### Calculated density and volume per atom of crystals of space group Im-3m

We calculated the density and volume per atom of 9 crystals of space group Im-3m. The method was PBE, and the program was VASP. The mean atomic mass is not a calculated result. It follows from the formula.

| crystal | mean atomic mass (u) | density (g/cm³) | volume per atom (Å³) |
|---|---|---|---|
| Mg3TiB4 | 21 | 2.97 | 11.47 |
| Si6As | 35 | 2.25 | 25.69 |
| Si4Ge | 37 | 3.25 | 18.92 |
| Zr4Ag | 95 | 5.99 | 26.22 |
| Sn4S | 101 | 5.74 | 29.35 |
| CsRh3 | 110 | 8.98 | 20.41 |
| GaSb4 | 111 | 6.22 | 29.73 |
| NaY4Tl3 | 124 | 7.42 | 27.73 |
| Gd3Ru | 143 | 8.67 | 27.44 |

Of all crystals here, GaSb4 has the largest volume per atom. Its value is 29.73 Å³. The smallest volume per atom belongs to Mg3TiB4, with 11.47 Å³. As a rule, the mean atomic mass is higher where the volume per atom is larger. The rule does not always hold. CsRh3 and Zr4Ag are a counterexample. With 26.22 Å³ against 20.41 Å³, Zr4Ag has the larger volume per atom. But its mean atomic mass is lower: 95 u, against 110 u for CsRh3.